Point defects in crystals that contain barium: outward shift of the neighbours, density of states near the Fermi level and maximum shift of a host atom

This table holds calculated outward shift of the neighbours, density of states near the Fermi level and maximum shift of a host atom for 17 point defects in crystals that contain barium. The calculations used PBE as implemented in VASP.

```
crystal,crystal structure,defect,mean outward shift of neighbours (Å),DOS within 0.4 eV of the Fermi level (states/eV per atom),max. shift of a host atom (Å)
BaSrZn2Ge2,P-6m2,"Ba vacancy, cell of 23 atoms",0.0,0.4,0.07
Ba2LaTaCu2O8,P4/mmm,"La-on-Ba antisite, cell of 28 atoms",-0.1,0.1,0.15
BaHfFe2Si2,P4mm,"Hf vacancy, cell of 23 atoms",0.0,0.9,0.09
Ba2Ca2Cu3HgO8,P4/mmm,"Cu-on-Ca antisite, cell of 32 atoms",0.0,0.3,0.23
Ba3N,P6_3/mcm,"Ba vacancy, cell of 23 atoms",0.3,0.8,0.36
Ba2ZrNbO6,Fm-3m,"Ba vacancy, cell of 29 atoms",0.1,0.1,0.10
Ba2TaFeO6,P4/mmm,"Ba vacancy, cell of 29 atoms",0.0,0.2,0.29
BaHfBiSb,R3m,"Ba-on-Hf antisite, cell of 28 atoms",0.3,0.3,0.37
CsBaSb4,Pm,"Ba vacancy, cell of 35 atoms",0.0,0.4,0.54
BaSrNb2O6,Fm-3m,"O vacancy, cell of 29 atoms",0.0,0.3,0.01
Ba2YTi3O8,P4/mmm,"Ti vacancy (5-fold site), cell of 27 atoms",0.2,0.3,0.22
BaPd2As2,I4/mmm,"Ba vacancy, cell of 24 atoms",0.0,0.6,0.10
BaRu2As2,I4/mmm,"Ru vacancy, cell of 24 atoms",-0.1,0.5,0.15
BaHfCCl,R3m,"Cl-on-C antisite, cell of 28 atoms",0.4,0.4,0.36
Ba6NaSc,P-6m2,"Sc-on-Ba antisite (site 2 of 2), cell of 24 atoms",-0.2,1.9,0.30
Ba5Al5Pb,P-6m2,"Al vacancy (4-fold site), cell of 32 atoms",-0.1,0.5,0.43
BaHfAl4,R3m,"Al-on-Hf antisite, +1% biaxial strain in the (111) plane, cell of 24 atoms",0.1,0.6,0.42
```

Of all entries, the Ba vacancy in CsBaSb4 shows the largest maximum shift of a host atom (0.54 Å) and the O vacancy in BaSrNb2O6 the smallest maximum shift of a host atom (0.01 Å). Across these crystals, the maximum shift of a host atom does not follow the outward shift of the neighbours in any clear way.